We calculated the densities of states near the Fermi level of 8 crystals that contain iodine. The method was LDA. The program was GPAW. The results are collected in the table below. Before these calculations, the structures were relaxed. The method used for that step was PBE+D3(BJ). One column is different from the others. The mean atomic mass comes from the formula, not from the calculations.

| crystal | DOS within 0.2 eV of the Fermi level (states/eV per atom) | mean atomic mass (u) |
|---|---|---|
| CoI2 (P4/mmm) | 1.896 | 104.24 |
| NbSbAs2I2 (P-6m2) | 0.658 | 103.05 |
| OsI2Cl2 (Cmmm) | 0.880 | 102.99 |
| VSbP2I2 (P-6m2) | 0.579 | 81.41 |
| OsI2F2 (Cmmm) | 0.691 | 96.41 |
| OsI2Br2 (Cmmm) | 1.047 | 120.77 |
| NbBiI (P3m1) | 1.062 | 142.93 |
| ZrSnAs2I2 (P2/m) | 0.592 | 102.26 |

There is a tendency in the table. Crystals with a higher mean atomic mass generally show a higher density of states near the Fermi level. It holds for most crystals, but not necessarily for all. Here is one exception. The mean atomic mass of NbSbAs2I2 is 103.05 u, and that of OsI2Cl2 is 102.99 u. So NbSbAs2I2 has the higher mean atomic mass. But the density of states near the Fermi level of NbSbAs2I2 is lower: 0.658 states/eV per atom, compared with 0.880 states/eV per atom for OsI2Cl2.

Consider OsI2F2 0.691 states/eV per atom, OsI2Cl2 0.880 states/eV per atom, OsI2Br2 1.047 states/eV per atom. From one crystal to the next, one element is replaced by the next heavier one in its group. Each time, the density of states near the Fermi level increases. The density of states near the Fermi level is highest for CoI2. Its value is 1.896 states/eV per atom. The density of states near the Fermi level is lowest for VSbP2I2. Its value is 0.579 states/eV per atom. Look at CoI2 and NbSbAs2I2. They nearly share the same mean atomic mass: 104.24 u against 103.05 u. But the density of states near the Fermi level of CoI2 is 1.896 states/eV per atom, while that of NbSbAs2I2 is 0.658 states/eV per atom.